We calculate the band gaps of 6 crystals of space group P2_1/c that contain oxygen. We use AM05 and run the calculations in SIESTA 5.4.2. The table below shows the results. PBEsol provides the relaxed structures. The calculations here start from them. Mean atomic mass is a property of the formula. It is not an output of the calculations.

```
crystal  band gap (eV)  mean atomic mass (u)
NaNiO2             0.0                 28.42
WO3                1.2                 57.96
NbNO               1.5                 40.97
CrPbO4             1.8                 53.87
TaNO               1.8                 70.32
HfO2               3.9                 70.16
```

- Crystals with a higher mean atomic mass mostly have a larger band gap as well.
- An exception is WO3 against NbNO. Its mean atomic mass is higher (57.96 u against 40.97 u), yet its band gap is smaller (1.2 eV against 1.5 eV).
- The mean atomic mass of TaNO is 70.32 u. The mean atomic mass of HfO2 is 70.16 u, nearly the same. Yet the band gap is 1.8 eV for TaNO and 3.9 eV for HfO2.